## Calculated transverse speed of sound, density and effective hole mass of crystals that contain chlorine

Below are transverse speed of sound, density and effective hole mass of 6 crystals that contain chlorine. All values were calculated with PBE in ABINIT.

| crystal | structure | transverse speed of sound (km/s) | density (g/cm³) | hole mass (mₑ) |
|---|---|---|---|---|
| TlCl | rock salt | 1.11 | 5.72 | 0.52 |
| Ag2ClF | P4/mmm | 1.01 | 5.91 | 0.69 |
| CuCl | zinc blende | 1.63 | 4.11 | 0.80 |
| NaCl | rock salt | 2.62 | 2.09 | 1.37 |
| CsKICl | R3m | 1.34 | 3.08 | 1.70 |
| KCl | rock salt | 2.20 | 1.91 | 1.79 |

- Where the density is higher, the transverse speed of sound is usually lower.
- The trend fails for CuCl against CsKICl. Density: 4.11 g/cm³ and 3.08 g/cm³. Transverse speed of sound: 1.63 km/s and 1.34 km/s. So CuCl has the higher density, yet its transverse speed of sound is higher.
- Of all crystals here, NaCl has the highest transverse speed of sound and Ag2ClF the lowest.